Crystals of three elements: Young's modulus, transverse speed of sound and longitudinal speed of sound

The following 15 crystals of three elements are listed with their Young's modulus, transverse speed of sound and longitudinal speed of sound, as calculated with EAM in the program LAMMPS 22 Jul 2025.

```
crystal   structure  Young's modulus (GPa)  transverse speed of sound (km/s)  longitudinal speed of sound (km/s)
TiAlAg         P3m1                   62.8                              1.98                               4.465
CoCu2Ag          P2                   85.2                              1.83                               4.265
CoCu2Ag        Cmmm                   86.3                              1.84                               4.236
Cu2AgAu        Pmm2                   91.7                              1.65                               3.812
Cu2AgPt         R3m                  110.2                              1.77                               3.891
Fe2NiPt      I4/mmm                  124.7                              1.87                               4.260
Co2AgPd       P-6m2                  137.3                              2.24                               4.771
CoNiPd         I4mm                  150.5                              2.37                               4.900
Co5NiPt2       Immm                  156.9                              2.10                               4.544
CoNiPt2        P2/m                  171.2                              1.95                               4.303
NiPd2Pt2         Cm                  182.5                              2.05                               4.659
Fe2PdPt5     I4/mmm                  210.3                              2.07                               4.567
TiTaMo2        P2/m                  221.0                              2.83                               5.405
Ti2CuMo9       C2/m                  255.3                              3.32                               6.059
TaW2Mo         Ama2                  322.9                              2.78                               5.205
```

The transverse speed of sound ranges from 1.65 km/s for Cu2AgAu to 3.32 km/s for Ti2CuMo9. Crystals with a higher transverse speed of sound tend to have a higher longitudinal speed of sound as well. The trend does not hold everywhere. Compared with NiPd2Pt2, Co5NiPt2 has a higher transverse speed of sound (2.10 km/s against 2.05 km/s), but its longitudinal speed of sound is lower (4.544 km/s against 4.659 km/s). On average, the transverse speed of sound is 2.98 km/s for the 3 crystals that contain molybdenum and 1.98 km/s for the rest.